**The density and mean nearest-neighbour distance of crystals that contain molybdenum from calculations**

In this section we compare 11 crystals that contain molybdenum. With rev-vdW-DF2 in VASP, we calculate their density and mean nearest-neighbour distance, which the table lists. The mean atomic mass does not come from the calculations. It follows directly from the chemical formula.

| crystal | structure | density (g/cm³) | mean atomic mass (u) | mean nearest-neighbour distance (Å) |
|---|---|---|---|---|
| MoH6 | Im-3m | 3.5 | 15 | 1.005 |
| MoCl2O2 | Pmc2_1 | 2.8 | 40 | 1.964 |
| ReMoS4 | Pm | 6.4 | 68 | 2.396 |
| NbReWMoS8 | Pmm2 | 6.3 | 68 | 2.411 |
| NbW2MoS8 | Pmm2 | 6.2 | 68 | 2.420 |
| WMo3Te4S4 | P3m1 | 7.2 | 93 | 2.555 |
| PtMo3Te3Se5 | P3m1 | 7.8 | 105 | 2.600 |
| Mo3SnSe8 | P-6m2 | 6.6 | 87 | 2.612 |
| TiMoTe3S | P3m1 | 6.4 | 93 | 2.641 |
| TaMoTe3Se | P-3m1 | 8.2 | 123 | 2.709 |
| TaMo3Te8 | Imm2 | 8.1 | 124 | 2.741 |

As a rule, the table shows a higher density for crystals whose mean atomic mass is higher. Compared with Mo3SnSe8, TiMoTe3S goes against the trend. It has a higher mean atomic mass, 93 u instead of 87 u, and still its density of 6.4 g/cm³ is lower than the 6.6 g/cm³ of Mo3SnSe8. Why is TiMoTe3S less dense than Mo3SnSe8 when its atoms are heavier? Each atom in TiMoTe3S takes up 24.282 Å³, while in Mo3SnSe8 it takes up 21.670 Å³. With density given by mean atomic mass over volume per atom, the larger volume wins. The highest density we find is that of TaMoTe3Se, 8.2 g/cm³, and the lowest density is that of MoCl2O2, 2.8 g/cm³. Calculations of this kind do not show whether all of these crystals can be made, and some of them exist only on paper.